## Calculated values: mean nearest-neighbour distance and minimum direct gap of crystals of space group P-6m2

Calculations with PBEsol+D3(BJ) in GPAW 26.7.0 supplied the mean nearest-neighbour distance and minimum direct gap of the 11 crystals of space group P-6m2 shown in the table. Unlike the other columns, the mean atomic mass derives from the formula rather than from the calculations.

| crystal | mean nearest-neighbour distance (Å) | minimum direct gap (eV) | mean atomic mass (u) |
|---|---|---|---|
| AlBN2 | 1.66 | 2.2 | 16 |
| Al2SeS | 2.37 | 2.2 | 41 |
| MgZnO2 | 1.99 | 2.0 | 30 |
| CsBa2PCl2 | 3.22 | 1.3 | 85 |
| CsBa2PBr2 | 3.29 | 1.3 | 100 |
| CsBa2PI2 | 3.39 | 1.2 | 115 |
| GaInS2 | 2.42 | 1.0 | 62 |
| GaSe | 2.44 | 0.8 | 74 |
| AlBPN | 1.82 | 0.7 | 21 |
| MgCdSe2 | 2.60 | 0.7 | 74 |
| B4PN3 | 1.57 | 0.4 | 15 |

A mean minimum direct gap of 1.7 eV applies to the 3 crystals that contain aluminium, while the rest average 1.1 eV. No consistent trend connects the minimum direct gap with the mean atomic mass in this table.